# Calculated effective electron mass, density and band gap of crystals that contain nitrogen

Here the calculated effective electron mass, density and band gap are shown for 10 crystals that contain nitrogen. The values come from HSE06 calculations carried out in the unnamed plane-wave code.

| crystal | electron mass (mₑ) | density (g/cm³) | band gap (eV) |
|---|---|---|---|
| Ti2N2O (Cmc2_1) | 0.85 | 2.86 | 3.272 |
| ZnCN2 (R-3m) | 0.62 | 4.06 | 3.473 |
| Mg3ZnC4N8 (R-3m) | 0.60 | 2.85 | 3.905 |
| MgZnC2N4 (P2/m) | 0.56 | 3.25 | 3.434 |
| Cu4Se3C4SN4 (R3m) | 0.47 | 3.28 | 3.178 |
| HgCN2 (R-3m) | 0.47 | 7.07 | 1.778 |
| Ag2AsPN4 (I-4) | 0.32 | 6.62 | 2.717 |
| Lu2TaN3O (Immm) | 0.25 | 10.60 | 1.212 |
| HfCdN2 (I4_1/amd) | 0.23 | 10.42 | 1.565 |
| Ga3In2N5 (R3m) | 0.13 | 6.51 | 1.291 |

The effective electron mass ranges from 0.13 mₑ for Ga3In2N5 to 0.85 mₑ for Ti2N2O. As a general tendency, the band gap and the effective electron mass rise together: crystals whose band gap is larger usually have a larger effective electron mass. One exception is Mg3ZnC4N8 compared with Ti2N2O: its band gap is larger, 3.905 eV against 3.272 eV, but its effective electron mass of 0.60 mₑ is smaller than the 0.85 mₑ of Ti2N2O. The 3 crystals that contain zinc have a mean effective electron mass of 0.59 mₑ, against 0.39 mₑ for the rest.